Values: formation energy and minimum direct gap of 9 crystals of space group P-3m1, obtained from r2SCAN calculations run in VASP. No calculation is needed for the mean atomic mass: the formula gives it.

| crystal | formation energy (eV/atom) | mean atomic mass (u) | minimum direct gap (eV) |
|---|---|---|---|
| CaBe2P2 | -0.854 | 24.01 | 1.7 |
| Mg4ZnHgO6 | -2.280 | 38.27 | 1.5 |
| Mg2SnS3 | -1.192 | 43.92 | 1.9 |
| SrCa2S3 | -2.451 | 43.99 | 3.5 |
| BaSr2Zr3O9 | -3.614 | 48.68 | 4.0 |
| YInN2 | -0.984 | 57.94 | 1.4 |
| TiTl2F6 | -3.010 | 63.40 | 4.1 |
| Ba2NF | -2.000 | 76.92 | 1.9 |
| SrCa2Te3 | -1.956 | 91.76 | 2.9 |

The minimum direct gap mostly falls as the formation energy rises: a higher formation energy tends to come with a smaller minimum direct gap. Compare Mg2SnS3 and Mg4ZnHgO6: the formation energy is -1.192 eV/atom against -2.280 eV/atom, so higher for Mg2SnS3, but the minimum direct gap of Mg2SnS3, 1.9 eV, is larger than the 1.5 eV of Mg4ZnHgO6. The formation energy is highest for CaBe2P2, at -0.854 eV/atom, and lowest for BaSr2Zr3O9, at -3.614 eV/atom. For the 3 crystals that contain strontium, the formation energy averages -2.674 eV/atom. For the others it averages -1.720 eV/atom.